Crystals of space group P-6m2: mean nearest-neighbour distance, formation energy and density of states near the Fermi level

For 12 crystals of space group P-6m2, the mean nearest-neighbour distance, formation energy and density of states near the Fermi level were calculated with r2SCAN, using VASP, and are given in the following table.

\begin{tabular}{lrrr}
\hline
crystal & mean nearest-neighbour distance (Å) & formation energy (eV/atom) & DOS within 0.2 eV of the Fermi level (states/eV per atom) \\
\hline
RhRu7 & 2.6386 & -0.0050 & 0.801 \\
NbCrN2 & 2.1101 & -0.7849 & 0.558 \\
Ga5Hg & 2.9417 & 0.1736 & 0.366 \\
Ag2AuBi & 2.9033 & 0.1680 & 0.321 \\
Al6CuRh & 2.4819 & -0.3058 & 0.319 \\
HfTiN2 & 2.1841 & -1.8771 & 0.277 \\
Sc2TlP3 & 2.6965 & -0.8009 & 0.273 \\
InAg2Au & 2.9140 & 0.0043 & 0.249 \\
TiWN2 & 2.1446 & -0.9814 & 0.160 \\
Zn2PCl & 2.4425 & -0.3870 & 0.121 \\
In2CuGeO6 & 1.9477 & -1.4765 & 0.080 \\
Mg2Cu2AsP & 2.4921 & -0.3997 & 0.078 \\
\hline
\end{tabular}

- The formation energy ranges from -1.8771 eV/atom for HfTiN2 to 0.1736 eV/atom for Ga5Hg.
- A larger mean nearest-neighbour distance goes, as a rule, with a higher formation energy.
- The tendency does not hold for Sc2TlP3 and Al6CuRh. With a mean nearest-neighbour distance of 2.6965 Å, Sc2TlP3 exceeds Al6CuRh (2.4819 Å), but the formation energy of Sc2TlP3, -0.8009 eV/atom, is lower than that of Al6CuRh, -0.3058 eV/atom.
- The tendency is also violated by HfTiN2 relative to NbCrN2. With 2.1841 Å, the mean nearest-neighbour distance of HfTiN2 is larger than the 2.1101 Å of NbCrN2, whereas the formation energy of HfTiN2 is lower, at -1.8771 eV/atom against -0.7849 eV/atom.
- With almost equal mean nearest-neighbour distance, at 2.1841 Å for HfTiN2 and 2.1446 Å for TiWN2, the two crystals differ distinctly in formation energy, at -1.8771 eV/atom and -0.9814 eV/atom respectively.
- The mean formation energy is -1.2145 eV/atom over the 3 crystals that contain nitrogen and -0.3366 eV/atom over the remaining ones.